Calculations with PBEsol+U in Quantum ESPRESSO were carried out for 8 crystals that contain zirconium. The resulting band gaps are summarized in the table. The calculations were carried out on structures that had already been relaxed with PBEsol. The mean atomic mass listed in the table is obtained from the formula alone, not from the calculations.

```
crystal    structure  band gap (eV)  mean atomic mass (u)
Ba2ZrTiO6       Pmm2           2.53                  51.0
Sr2ZrHfO6     P4/mbm           3.90                  54.1
Sr2ZrTiO6     P4/mmm           2.18                  41.0
ZrTiPb2O6     P4/mcc           2.12                  64.9
Ba2ZrTiO6     P4/mmm           2.18                  51.0
ZrTiPb2O6       Imm2           2.55                  64.9
BaZr2PbO6       Pmm2           3.34                  62.3
ZrTiPb2O6     P4/mbm           1.74                  64.9
```

The largest band gap in the table is found for Sr2ZrHfO6 (3.90 eV), and the smallest band gap for ZrTiPb2O6 (P4/mbm) (1.74 eV). The mean atomic mass and the band gap do not appear to be related in any systematic way here.